Crystals of space group R3m and their minimum direct gap, volume per atom and formation energy

The minimum direct gap, volume per atom and formation energy of 10 crystals of space group R3m were calculated with PBE in the unnamed plane-wave code, and the results are collected in the following table. The mean atomic mass is not a result of the calculations but follows directly from the chemical formula.

| crystal | minimum direct gap (eV) | mean atomic mass (u) | volume per atom (Å³) | formation energy (eV/atom) |
|---|---|---|---|---|
| Na3SI | 2.492 | 45.6 | 30.185 | −1.16 |
| SnPbTeS | 0.294 | 121.4 | 30.057 | −0.40 |
| Mg2Zn2Te3Se | 1.228 | 80.1 | 30.033 | −0.75 |
| ScTlTeSe | 0.873 | 114.0 | 29.268 | −1.08 |
| Mg4TeSe3 | 1.539 | 57.7 | 28.693 | −1.14 |
| Al5Sb2P3 | 0.439 | 47.1 | 24.308 | −0.37 |
| KNbO3 | 3.394 | 36.0 | 13.425 | −2.53 |
| YSc5In2N8 | 1.324 | 41.0 | 12.266 | −1.28 |
| CaMg2HgO4 | 1.365 | 44.2 | 12.052 | −2.02 |
| HfSi6C7 | 1.285 | 30.8 | 11.245 | −0.18 |

The formation energy ranges from −2.53 eV/atom for KNbO3 to −0.18 eV/atom for HfSi6C7. A higher formation energy is, for most entries, accompanied by a smaller minimum direct gap. Na3SI and CaMg2HgO4 run counter to this tendency. With −1.16 eV/atom, Na3SI has a higher formation energy than CaMg2HgO4 with −2.02 eV/atom, but a larger minimum direct gap: 2.492 eV compared with 1.365 eV. Likewise, Mg4TeSe3 combines a higher formation energy than YSc5In2N8 (−1.14 eV/atom versus −1.28 eV/atom) with a larger minimum direct gap (1.539 eV versus 1.324 eV).

Whether each of these crystals can actually be made is not established by such calculations. Some are known only on paper.